The table lists the elastic constant C44, minimum optical phonon frequency and minimum direct gap of 14 crystals that contain aluminium. All values were calculated with PBE in the unnamed code.

```
crystal,structure,C44 (GPa),min. optical phonon at Γ (cm⁻¹),minimum direct gap (eV)
AlGaSbAs,R3m,29.71,56,0.25
GaAlSb2,P-4m2,36.48,59,0.36
AlGa5As6,R3,32.83,58,0.39
Al2InSbP2,P3m1,28.77,47,0.43
AlGa4As5,I-4m2,51.06,58,0.45
Al2Ga3AsP4,R3m,41.75,50,1.33
AlGaAg2S4,I-4,26.65,37,1.39
Sc3AlGaN5,R3m,101.93,98,1.57
ScAl2InN4,P3m1,53.55,85,1.62
ScAlP2,P3m1,11.12,75,1.80
AlGaCu2O4,P-3m1,34.83,62,1.95
ScAlIn2O6,R3,68.67,148,2.82
LuAlGa2O6,R3,68.78,133,3.37
ScAlO3,R32,94.41,199,4.48
```

Crystals with a higher minimum optical phonon frequency mostly have a higher elastic constant C44 as well. ScAlP2 and Al2Ga3AsP4 break the tendency. With 75 cm⁻¹, the minimum optical phonon frequency of ScAlP2 is higher than the 50 cm⁻¹ of Al2Ga3AsP4. Its elastic constant C44, 11.12 GPa, is lower than the 41.75 GPa of Al2Ga3AsP4. For Sc3AlGaN5, the elastic constant C44 is 101.93 GPa. No other crystal here reaches that. At the other end stands ScAlP2, with 11.12 GPa.

Whether all of these crystals can be made is not shown by such calculations. Some have never been more than hypothetical.